This table contains maximum atomic spin moment and lattice parameter a of 7 crystals of space group P-42_1m, computed at the PBE+U level with VASP 6.6.1. No calculation is involved in the mean atomic mass, which is fixed by the formula.

```
crystal     mean atomic mass (u)  max. spin moment of an atom (μB)  a (Å)
Mg2CoSi2O7                  23.0                              2.72  7.614
Ca2CoSi2O7                  25.6                              2.70  7.898
Sr2CoSi2O7                  33.5                              2.71  8.104
Cs2CoP2O7                   41.6                              2.74  8.154
Sr2Mn2GeO7                  39.1                              3.86  8.278
Ba2CoSi2O7                  41.8                              2.72  8.294
Rb2V2MnO7                   36.6                              4.56  8.827
```

In general, the maximum atomic spin moment is larger where the lattice parameter a is larger. An exception is seen for Sr2CoSi2O7 and Mg2CoSi2O7: Sr2CoSi2O7 has the larger lattice parameter a of the two (8.104 Å against 7.614 Å), yet its maximum atomic spin moment is smaller (2.71 μB against 2.72 μB).

Whether all of these crystals can be made is not shown by calculations of this kind, and some exist only on paper.